Listed below are 9 crystals of space group Pnma that contain selenium together with their density, band gap and volume per atom. All values were calculated with r2SCAN using the unnamed plane-wave code.

```
crystal  density (g/cm³)  band gap (eV)  volume per atom (Å³)
Bi2Se3               7.3           1.28                29.727
BiAsSe               7.3           0.00                27.522
AgSbSe               5.8           0.18                29.528
BaZrSe3              5.5           0.66                27.916
LaYSe3               5.4           2.22                28.564
LaScSe3              5.4           1.64                25.954
Sc2Se3               5.1           0.49                21.247
As2Se3               4.9           0.91                26.414
SnSeO5               4.0           0.50                16.331
```

- The volume per atom of Bi2Se3, 29.727 Å³, is the largest value in the table. At the other end, 16.331 Å³ is obtained for SnSeO5.
- When the crystals are compared by density, those with the higher values are mostly found to have a larger volume per atom too.
- This does not hold for every pair. BiAsSe has a higher density than LaYSe3 (7.3 g/cm³ against 5.4 g/cm³), but a smaller volume per atom (27.522 Å³ against 28.564 Å³).
- Densities follow from two quantities: the mean atomic mass in u and the volume per atom in Å³. The first is divided by the second, and the quotient times 1.6605 is the density in g/cm³.